The effective hole mass, effective electron mass and minimum direct gap of crystals of three elements

We calculated the effective hole mass, effective electron mass and minimum direct gap of 6 crystals of three elements with LDA in VASP. The table reports the results. The structures used here come from an earlier relaxation with r2SCAN.

| crystal | structure | hole mass (mₑ) | electron mass (mₑ) | minimum direct gap (eV) |
|---|---|---|---|---|
| ScTaO4 | Pc | 3.289 | 1.24 | 2.98 |
| Si7SnC8 | Pm | 0.673 | 0.36 | 1.55 |
| LiBiO3 | R-3 | 2.845 | 0.35 | 1.45 |
| MgZn4O5 | I-4m2 | 0.626 | 0.19 | 1.04 |
| Zn3HgS4 | P3m1 | 0.350 | 0.11 | 0.66 |
| AlGa4As5 | R3m | 0.088 | 0.03 | 0.47 |

Ranking the crystals by minimum direct gap reproduces their ranking by effective electron mass exactly. For the 3 crystals that contain oxygen, the mean effective electron mass is 0.59 mₑ. It is 0.17 mₑ for all other crystals. Of all crystals in the table, ScTaO4 has the largest effective electron mass, at 1.24 mₑ. The smallest effective electron mass belongs to AlGa4As5, at 0.03 mₑ.